# Table of change in volume per atom, gap between filled and empty levels and distance to the site's neighbours for selenium-doped crystals that contain nitrogen

Below are the change in volume per atom, gap between filled and empty levels and distance to the site's neighbours of 8 selenium-doped crystals that contain nitrogen. All values were calculated with r2SCAN+rVV10, using the unnamed code.

```json
[
  {"crystal": "CuPN2", "crystal structure": "I-42d", "defect": "Se-doped, cell of 40 atoms", "change in volume (%)": 4.857, "gap between filled and empty levels (eV)": 0.28, "mean distance to neighbours (Å)": 2.1976},
  {"crystal": "Y2C3N6", "crystal structure": "C2/m", "defect": "Se-doped, cell of 33 atoms", "change in volume (%)": 5.027, "gap between filled and empty levels (eV)": 1.06, "mean distance to neighbours (Å)": 1.7904},
  {"crystal": "Sc2AlN3", "crystal structure": "P4/mmm", "defect": "Se-doped, cell of 48 atoms", "change in volume (%)": 5.293, "gap between filled and empty levels (eV)": 0.00, "mean distance to neighbours (Å)": 2.4482},
  {"crystal": "Ge3N4", "crystal structure": "P6_3/m", "defect": "Se-doped, cell of 42 atoms", "change in volume (%)": 0.612, "gap between filled and empty levels (eV)": 1.62, "mean distance to neighbours (Å)": 1.9837},
  {"crystal": "ZnCN2", "crystal structure": "I-42d", "defect": "Se-doped, cell of 32 atoms", "change in volume (%)": 5.107, "gap between filled and empty levels (eV)": 1.25, "mean distance to neighbours (Å)": 1.9177},
  {"crystal": "GaN", "crystal structure": "zinc blende", "defect": "Se-doped, cell of 32 atoms", "change in volume (%)": 2.438, "gap between filled and empty levels (eV)": 0.85, "mean distance to neighbours (Å)": 2.2035},
  {"crystal": "ZnGaNO", "crystal structure": "Pca2_1", "defect": "Se-doped, cell of 32 atoms", "change in volume (%)": 5.592, "gap between filled and empty levels (eV)": 0.00, "mean distance to neighbours (Å)": 2.3691},
  {"crystal": "SiN2", "crystal structure": "Pa-3", "defect": "Se-doped, cell of 48 atoms", "change in volume (%)": 2.627, "gap between filled and empty levels (eV)": 2.50, "mean distance to neighbours (Å)": 2.0669}
]
```

In most cases, a crystal whose distance to the site's neighbours is larger has a smaller gap between filled and empty levels. Se-doped SiN2 and Se-doped Y2C3N6 run against this tendency. Se-doped SiN2 has the larger distance to the site's neighbours, 2.0669 Å against 1.7904 Å, but its gap between filled and empty levels, 2.50 eV, is larger than the 1.06 eV of Se-doped Y2C3N6.